**Computed surface energy, ionisation energy and electron affinity of films with (11-20) faces that contain sulfur**

Below are 10 films with (11-20) faces that contain sulfur. For each one, the table shows the surface energy, ionisation energy and electron affinity that come out of our PBEsol calculations in Quantum ESPRESSO.

```
crystal,crystal structure,film,surface energy (J/m²),ionisation energy (eV),electron affinity (eV)
Zn2SeS(11-20),P3m1,5.8 Å,0.430,6.1,3.5
Mg2Zn3Se2S3(11-20),R3m,5.9 Å,0.494,6.1,3.4
CdHgS2(11-20),P3m1,6.2 Å,0.318,5.9,4.3
Mg3Hg2SeS4(11-20),R3m,4.1 Å,0.356,5.8,3.8
LiGaS2(11-20),P3m1,15.2 Å,0.253,5.8,4.4
CdHg2S3(11-20),P3m1,6.2 Å,0.333,5.6,4.5
Zn2TeS(11-20),P3m1,8.1 Å,0.212,5.5,3.5
Ga4CdAs4S(11-20),R3m,8.0 Å,0.610,5.2,3.9
InCuTeS(11-20),R3m,6.3 Å,0.369,4.8,4.7
CdPbS2(11-20),R-3m,6.0 Å,0.581,4.7,4.2
```

If we scan the surface energy column, Ga4CdAs4S(11-20) comes out on top and Zn2TeS(11-20) ends up at the bottom. We find no clear link between surface energy and electron affinity across this table.